Computed effective electron mass and minimum direct gap for a set of crystals that contain indium

For 12 crystals that contain indium, the effective electron mass and minimum direct gap were calculated with SCAN, using VASP. The table collects the results. The crystal structures had been relaxed with r2SCAN before these calculations. The mean atomic mass is not a calculated result. It follows directly from the formula.

```
crystal            electron mass (mₑ)  minimum direct gap (eV)  mean atomic mass (u)
LiInSe2 (I-42d)                  0.24                    2.049                    70
Al3InSb3As (Cm)                  0.10                    0.564                    79
Y2Sc2InN5 (C2/m)                 0.37                    1.605                    45
ScInN2 (P4/nmm)                  0.35                    1.018                    47
LuInO3 (R-3c)                    0.29                    1.861                    68
AlGa2InO6 (R3)                   0.26                    3.523                    38
Zn3AlInO6 (R3m)                  0.22                    0.966                    39
CsInMoS4 (F-43m)                 0.98                    1.435                    67
Al2In4SbAs5 (Cm)                 0.04                    0.404                    84
AlIn3Cu4O8 (P2/m)                0.51                    0.890                    47
In2Si2O7 (C2/m)                  0.37                    3.509                    36
AlInO3 (R-3c)                    0.31                    2.736                    38
```

Crystals with a higher mean atomic mass mostly have a smaller minimum direct gap. Compare LiInSe2 with Zn3AlInO6: a higher mean atomic mass for LiInSe2 (70 u against 39 u) comes with a larger minimum direct gap (2.049 eV against 0.966 eV). The trend also fails for LuInO3 relative to ScInN2. Although its mean atomic mass is higher (68 u versus 47 u), LuInO3 has a minimum direct gap of 1.861 eV, which is larger than the 1.018 eV of ScInN2. A mean minimum direct gap of 2.248 eV holds for the 6 crystals that contain oxygen, against 1.179 eV for the rest.